# Mean nearest-neighbour distance and formation energy of crystals of four elements

The mean nearest-neighbour distance and formation energy of 8 crystals of four elements are collected here. Each value is the result of a calculation with LDA in GPAW.

```
crystal     structure  mean nearest-neighbour distance (Å)  formation energy (eV/atom)
Sr2ZrTiO6       Fm-3m                               2.1170                     -3.5888
Ba2InSbO6      P4/mmm                               2.1587                     -2.4439
TiAlWC         P6_3mc                               2.2474                     -0.5340
Hf2Co4SiGe     P4/mmm                               2.4701                     -0.4437
TiFe8W2Mo        P3m1                               2.3891                     -0.2195
TiFe8WMo2        P3m1                               2.3875                     -0.2132
Al2Ga2Sb3P       Amm2                               2.5040                     -0.1783
MnZn3Be3Co      P-4m2                               2.3809                     -0.0194
```

Where the formation energy is higher, the mean nearest-neighbour distance is mostly larger too. MnZn3Be3Co and Hf2Co4SiGe go against this. Although MnZn3Be3Co has the higher formation energy of the two (-0.0194 eV/atom and -0.4437 eV/atom), its mean nearest-neighbour distance of 2.3809 Å is smaller than the 2.4701 Å of Hf2Co4SiGe. MnZn3Be3Co has the highest formation energy in the table, -0.0194 eV/atom. The lowest formation energy belongs to Sr2ZrTiO6, at -3.5888 eV/atom.